**Table of formation energy and band gap for crystals that contain silicon**

VASP was used with PBE+D3(BJ) to calculate the formation energy and band gap of 8 crystals that contain silicon. The table gives the results.

| crystal | structure | formation energy (eV/atom) | band gap (eV) |
|---|---|---|---|
| Si2SnTe8C | P3m1 | 0.7293 | 0.0 |
| ZnAg2SiO4 | P-3m1 | −1.0013 | 0.0 |
| LiAlSi | P4/nmm | −0.1566 | 0.0 |
| SiSe2 | Pa-3 | −0.0514 | 0.0 |
| ZnSiGe2Te2 | R3m | 0.0512 | 0.0 |
| In2CdSiO6 | P-6m2 | −1.5609 | 0.0 |
| Si6GeSn5 | Cm | 0.2347 | 0.0 |
| ZnIn2SiO6 | P-6m2 | −1.7186 | 0.0 |

The formation energy is highest for Si2SnTe8C and lowest for ZnIn2SiO6. The values are 0.7293 eV/atom and −1.7186 eV/atom. Sorting by the band gap does not sort the formation energy in any clear way. Split the table in two. The 3 crystals that contain oxygen average −1.4269 eV/atom in formation energy. The others average 0.1614 eV/atom.